Poisson's ratio, shear modulus and Debye temperature of crystals of space group Pmm2

The following table covers 14 crystals of space group Pmm2. Their Poisson's ratio, shear modulus and Debye temperature are not measured values but results of Stillinger-Weber calculations that I carried out with LAMMPS 22 Jul 2025.

| crystal | Poisson's ratio | shear modulus (GPa) | elastic Debye temperature (K) |
|---|---|---|---|
| Zn4TeSeS2 | 0.35 | 30 | 293 |
| Zn4Te2SeS | 0.32 | 33 | 285 |
| Zn4TeSe3 | 0.31 | 32 | 282 |
| Cd4TeS3 | 0.25 | 34 | 281 |
| Cd2Hg2SeS3 | 0.29 | 30 | 242 |
| Cd4TeSe3 | 0.27 | 27 | 234 |
| Cd4Te2SeS | 0.28 | 25 | 226 |
| Cd8Te7Se | 0.29 | 21 | 195 |
| CdHgTeS | 0.31 | 21 | 192 |
| ZnHg3Te3S | 0.35 | 17 | 162 |
| Hg4TeSe3 | 0.34 | 17 | 157 |
| Hg4Te2SeS | 0.35 | 16 | 152 |
| Hg4Te3S | 0.36 | 15 | 145 |
| Hg8Te7Se | 0.35 | 15 | 141 |

Crystals with a higher Debye temperature mostly have a higher shear modulus as well. The tendency does not hold for Zn4TeSeS2 and Cd4TeS3. The Debye temperature is 293 K for Zn4TeSeS2 and 281 K for Cd4TeS3, so it is higher for Zn4TeSeS2, whereas the shear modulus of Zn4TeSeS2 (30 GPa) is lower than that of Cd4TeS3 (34 GPa). The Debye temperature is highest for Zn4TeSeS2 and lowest for Hg8Te7Se, with values of 293 K and 141 K.